## Point defects in crystals that contain aluminium compared by maximum atomic spin moment and maximum gap near the Fermi level

Using GPAW at the PBEsol+D3(BJ) level, we have calculated the maximum atomic spin moment and maximum gap near the Fermi level of 13 point defects in crystals that contain aluminium, and the table below sets them side by side. The starting point for these calculations was a set of structures already relaxed with PBEsol.

| crystal | crystal structure | defect | max. spin moment of an atom (μB) | max. gap near the Fermi level (eV) |
|---|---|---|---|---|
| Al3InO6 | R3 | Sn-doped, cell of 40 atoms | 0.247 | 2.8 |
| Al2AsP | R3m | As vacancy, +4.5% biaxial strain in the (0001) plane, cell of 27 atoms | 0.054 | 1.2 |
| AlGaO3 | – | Hg-doped, sheet, cell of 35 atoms | 0.094 | 1.8 |
| AlGaIn2O6 | R3 | Hg-doped, cell of 40 atoms | 0.161 | 1.3 |
| AlP | Imm2 | P vacancy, −1% biaxial strain in the (110) plane, cell of 31 atoms | 0.076 | 1.1 |
| AlB3P4 | P-4m2 | P vacancy (next to 2 B), cell of 31 atoms | 0.054 | 0.4 |
| AlGaIn2N4 | Pc | In vacancy (site 2 of 2), cell of 31 atoms | 0.184 | 0.6 |
| AlCl3 | – | 16.7% Se, sheet | 0.375 | 3.6 |
| LiAlO2 | R-3m | Pb-doped, −0.75% biaxial strain in the (0001) plane, cell of 28 atoms | 0.243 | 3.2 |
| GaAl3N4 | P-43m | C-doped, cell of 32 atoms | 0.160 | 2.5 |
| Al4Ga3As6P | R3m | As-on-Al antisite (site 1 of 4), cell of 42 atoms | 0.000 | 0.2 |
| Al3GaO6 | R3 | Pb-doped, cell of 40 atoms | 0.236 | 2.2 |
| LaAlO3 | Imma | 25% Ce | 0.918 | 3.5 |

In the table, LaAlO3 with 25% Ce has the largest maximum atomic spin moment and the As-on-Al antisite in Al4Ga3As6P the smallest, with values of 0.918 μB and 0.000 μB respectively. In most cases, a crystal with a larger maximum gap near the Fermi level also has a larger maximum atomic spin moment, though this should be read as a tendency rather than a strict rule. Hg-doped AlGaO3 is one case that doesn't fit. Its maximum gap near the Fermi level of 1.8 eV is larger than the 0.6 eV of the In vacancy in AlGaIn2N4. Its maximum atomic spin moment of 0.094 μB is smaller than the 0.184 μB of the In vacancy in AlGaIn2N4. If we separate out the 4 crystals that contain phosphorus, their mean maximum atomic spin moment comes to 0.046 μB, compared with 0.291 μB for the others.